Below are 12 films that contain gallium with their surface energy and mean nearest-neighbour distance. We computed them with PET-OMat-S, using UPET.

| crystal | crystal structure | film | surface energy (J/m²) | mean nearest-neighbour distance (Å) |
|---|---|---|---|---|
| GaSe(11-20) | NiAs type | 7.7 Å | −0.057 | 2.59 |
| GaInSbAs(11-20) | P3m1 | 6.6 Å | 0.291 | 2.60 |
| GaIn3Sb4(010) | Cm | 4.6 Å | 0.308 | 2.75 |
| GaSb(110) | zinc blende | 17.6 Å | 0.440 | 2.68 |
| AlGa2Sb3(010) | Imm2 | 19.5 Å | 0.444 | 2.68 |
| Ga4SbAs2P(010) | Cm | 10.3 Å | 0.493 | 2.45 |
| Ga5SbAs4(100) | Imm2 | 8.1 Å | 0.500 | 2.49 |
| Al3Ga3Sb2As3P(010) | Cm | 12.3 Å | 0.531 | 2.47 |
| Ga4InAs5(100) | Imm2 | 6.2 Å | 0.544 | 2.50 |
| GaP(10-10) | wurtzite | 16.8 Å | 0.645 | 2.36 |
| Ga3AsN2(110) | Cmc2_1 | 10.3 Å | 0.677 | 2.04 |
| ScGaN2(11-20) | P3m1 | 6.8 Å | 1.313 | 1.94 |

The mean nearest-neighbour distance is largest for GaIn3Sb4(010), with 2.75 Å, and smallest for ScGaN2(11-20), with 1.94 Å. Where the mean nearest-neighbour distance is larger, the surface energy is usually lower. Ga4InAs5(100) is an exception. Its mean nearest-neighbour distance is larger than that of Ga4SbAs2P(010) (2.50 Å against 2.45 Å), but its surface energy is higher (0.544 J/m² against 0.493 J/m²).